### Calculated surface energy and mean nearest-neighbour distance of films with (100) faces

The values in this table come from PET-OMAD-S calculations in UPET and cover the surface energy and mean nearest-neighbour distance of 10 films with (100) faces.

| crystal | crystal structure | film | surface energy (J/m²) | mean nearest-neighbour distance (Å) |
|---|---|---|---|---|
| MgZn2Te3(100) | Imm2 | 6.5 Å | 0.337 | 2.6187 |
| AlSb(100) | I-4m2 | 5.4 Å | 0.382 | 2.8446 |
| SiO2(100) | C222_1 | 4.4 Å | 0.552 | 1.6334 |
| InAu3Sb2(100) | I4/mmm | 5.9 Å | 0.643 | 2.7354 |
| LaSi2(100) | I4_1/amd | 8.5 Å | 0.780 | 2.5731 |
| BaPtSi3(100) | I4mm | 4.4 Å | 0.839 | 2.5846 |
| Hf4CN2(100) | I-4m2 | 11.3 Å | 1.627 | 2.2005 |
| TiSi(100) | Cmmm | 7.2 Å | 1.655 | 2.6256 |
| SiGeO4(100) | Pmn2_1 | 8.3 Å | 2.218 | 1.7536 |
| NbW(100) | Cmmm | 6.5 Å | 3.379 | 2.6559 |

We find no clear link between the mean nearest-neighbour distance and the surface energy in this set. Of all entries, NbW(100) reaches the highest surface energy (3.379 J/m²), while MgZn2Te3(100) shows the lowest (0.337 J/m²). For MgZn2Te3(100) and NbW(100), the surface energy differs clearly (0.337 J/m² and 3.379 J/m²), although the mean nearest-neighbour distance is nearly the same (2.6187 Å and 2.6559 Å).